# The mean nearest-neighbour distance and surface energy of films that contain arsenic

We have now completed PET-OMat-S calculations in UPET 0.3.1 for 6 films that contain arsenic, and the table below gives the resulting mean nearest-neighbour distance and surface energy for each of them.

```
crystal          crystal structure   film  mean nearest-neighbour distance (Å)  surface energy (J/m²)
TiInAs2(11-20)                P3m1  8.4 Å                                 2.58                    0.2
GaInSbAs(11-20)               P3m1  4.4 Å                                 2.54                    0.2
In3As2P(010)                  Imm2  6.4 Å                                 2.62                    0.5
CaCo2As2(101)               I4/mmm  3.7 Å                                 2.39                    0.9
SrFe2As2(101)               I4/mmm  7.4 Å                                 2.51                    0.9
Mn2As(100)                  P4/nmm  7.1 Å                                 2.47                    1.3
```

The table suggests that a higher surface energy goes, more often than not, with a smaller mean nearest-neighbour distance. The comparison between In3As2P(010) and GaInSbAs(11-20) runs the other way. Although the surface energy of In3As2P(010) is higher, at 0.5 J/m² against 0.2 J/m², its mean nearest-neighbour distance is larger, at 2.62 Å against 2.54 Å.